Maximum zone-centre phonon frequency without LO shift, minimum optical phonon frequency and Debye temperature across crystals of space group R3

The maximum zone-centre phonon frequency without LO shift, minimum optical phonon frequency and Debye temperature in this table came from PET-OMat-S+D3(BJ) calculations run in UPET, one for each of the 9 crystals of space group R3.

```
crystal   max. phonon at Γ, no LO shift (cm⁻¹)  min. optical phonon at Γ (cm⁻¹)  elastic Debye temperature (K)
In8As7P                                 300.20                            45.64                            232
Ge3Sn3N8                                789.59                            86.50                            412
Zr3Ge3N8                                798.16                            75.18                            436
Li2ZrWO6                                865.61                           152.22                            540
Li2WSnO6                                844.39                           158.68                            542
Li2TiWO6                                883.09                           163.64                            575
Zr3Si3N8                                902.53                           105.44                            579
Sc2AlN3                                 709.63                           131.38                            601
Li7VO6                                  719.83                           188.85                            762
```

For Debye temperature, the range ran from 232 K for In8As7P up to 762 K for Li7VO6. When we lined up Debye temperature against minimum optical phonon frequency, the crystals with a higher Debye temperature mostly had a higher minimum optical phonon frequency too, though not in every case.

Zr3Si3N8 and Li2ZrWO6 were among the cases that broke the trend. With 579 K, Zr3Si3N8 had a Debye temperature that was higher than the 540 K of Li2ZrWO6, and still its minimum optical phonon frequency of 105.44 cm⁻¹ was lower than the 152.22 cm⁻¹ of Li2ZrWO6. When we split the table, the 4 crystals that contain oxygen averaged a Debye temperature of 605 K and the rest one of 452 K. We should keep in mind that calculations of this kind do not settle whether all of these crystals can be made. Some are known only on paper.